### A comparison of elastic constant C11, band gap and bulk modulus in crystals of three elements

The table gives calculated values of the elastic constant C11, band gap and bulk modulus for 12 crystals of three elements. The calculations were done in CP2K with PBE+D3(BJ).

```
crystal  structure  C11 (GPa)  band gap (eV)  bulk modulus (GPa)
Al2GaP3       P3m1        163            1.6                  86
SrCaF4      P4/mmm        118            6.8                  73
BiSbSe3        R3m         94            0.0                  41
GePb4C3      P-43m         94            0.0                  60
Cd2PCl         R3m         65            0.0                  34
Cd2AsCl        R3m         60            0.0                  30
GaPO4          I-4         53            4.6                  27
Ca2LiGa    Heusler         52            0.0                  31
Cd2SbCl        R3m         48            0.0                  26
Ca2LiTl    Heusler         46            0.0                  30
Ca2LiIn    Heusler         46            0.0                  30
CsRbI2      P4/mmm         23            3.5                  13
```

Crystals with a higher elastic constant C11 mostly have a higher bulk modulus as well, although this is a tendency and not a strict rule. Cd2AsCl departs from this tendency: its elastic constant C11 is higher than that of Ca2LiGa (60 GPa against 52 GPa), yet its bulk modulus is lower (30 GPa against 31 GPa). Looking at the elastic constant C11, the two ends of the range are Al2GaP3 with 163 GPa and CsRbI2 with 23 GPa.